Values of volume per atom and density were computed with revPBE+D4 in VASP 6.6.1 for 6 crystals of space group P-3m1. They are listed below.

| crystal | volume per atom (Å³) | density (g/cm³) |
|---|---|---|
| Li2FeS2 | 14.65 | 3.03 |
| Mg3Sb2 | 25.45 | 4.13 |
| MnO2 | 10.43 | 4.61 |
| MoS2 | 16.34 | 5.42 |
| Ge2Sb2Te5 | 28.59 | 6.63 |
| Co | 10.51 | 9.31 |

A clear trend of the density with the volume per atom is not found for these crystals. For a crystal, density = (mean atomic mass) / (volume per atom). Using u for the mass and Å³ for the volume, the factor 1.6605 converts the result to g/cm³. Although MnO2 and Co are close in volume per atom, at 10.43 Å³ and 10.51 Å³, their density values of 4.61 g/cm³ and 9.31 g/cm³ are clearly different.